The table lists the net spin moment per atom, density of states near the Fermi level and degree of spin polarisation near the Fermi level of 12 crystals that contain vanadium, calculated with LAK in VASP. All structures used here had first been relaxed with PBEsol.

```
crystal           net moment per atom (μB)  DOS within 0.2 eV of the Fermi level (states/eV per atom)  degree of spin polarisation (%)
VZn4N4 (P-43m)                         0.1                                                       0.22                              100
VAlO3 (R32)                            0.4                                                       0.53                              100
VAlS3 (R32)                            0.4                                                       0.28                              100
VInO3 (R3c)                            0.4                                                       0.07                              100
Sr2VO4 (I4/mmm)                        0.1                                                       0.27                               98
VAlSe3 (R32)                           0.4                                                       0.31                               98
VWO5 (Amm2)                            0.1                                                       0.18                               84
Li3VTe4 (Pm-3m)                        0.6                                                       0.87                               82
VGeSnC (P3m1)                          0.6                                                       0.43                               48
Hf2Ti2VN5 (I4mm)                       0.2                                                       0.40                               11
VMnAs2 (P-3m1)                         1.1                                                       0.58                                8
ZrHfVSe6 (P3m1)                        0.2                                                       0.29                                4
```

The density of states near the Fermi level of Li3VTe4, 0.87 states/eV per atom, is the highest value in the table, and that of VInO3, 0.07 states/eV per atom, is the lowest. Crystals with a higher density of states near the Fermi level mostly have a larger net spin moment per atom as well. Sr2VO4 and VInO3 break the pattern. The density of states near the Fermi level is 0.27 states/eV per atom for Sr2VO4 and 0.07 states/eV per atom for VInO3, yet the net spin moment per atom of Sr2VO4, 0.1 μB, is smaller than the 0.4 μB of VInO3. Hf2Ti2VN5 and VAlS3 form another exception: Hf2Ti2VN5 has the higher density of states near the Fermi level (0.40 states/eV per atom against 0.28 states/eV per atom), but its net spin moment per atom of 0.2 μB is smaller than the 0.4 μB of VAlS3. Going down the group in the series VAlO3 0.53 states/eV per atom, VAlS3 0.28 states/eV per atom, VAlSe3 0.31 states/eV per atom does not change the density of states near the Fermi level in a consistent way.